Crystals that contain yttrium: mean nearest-neighbour distance and density

The table below gives the mean nearest-neighbour distance and density of 8 crystals that contain yttrium. All values come from PET-OMat-S calculations carried out in UPET.

| crystal | structure | mean nearest-neighbour distance (Å) | density (g/cm³) |
|---|---|---|---|
| Y4Sc2GaInN8 | Cm | 2.29 | 5.8 |
| Y5P2N3 | R-3m | 2.56 | 5.2 |
| Y3CrO6 | P-62m | 2.07 | 4.0 |
| LaYH6O6 | P-6 | 1.19 | 4.1 |
| Y4Bi2S3 | P-6m2 | 2.84 | 5.6 |
| YAl2N3 | C2/c | 2.05 | 4.7 |
| YNbMo4 | F-43m | 2.85 | 8.5 |
| KYAl2Au2 | Cm | 2.77 | 6.9 |

For the density, YNbMo4 marks the upper end of the table at 8.5 g/cm³, and Y3CrO6 marks the lower end at 4.0 g/cm³. Crystals with a higher density mostly have a larger mean nearest-neighbour distance as well. Y4Sc2GaInN8 and Y5P2N3 depart from the trend. With a density of 5.8 g/cm³, Y4Sc2GaInN8 exceeds Y5P2N3 (5.2 g/cm³), yet the mean nearest-neighbour distance of Y4Sc2GaInN8, 2.29 Å, is smaller than that of Y5P2N3, 2.56 Å.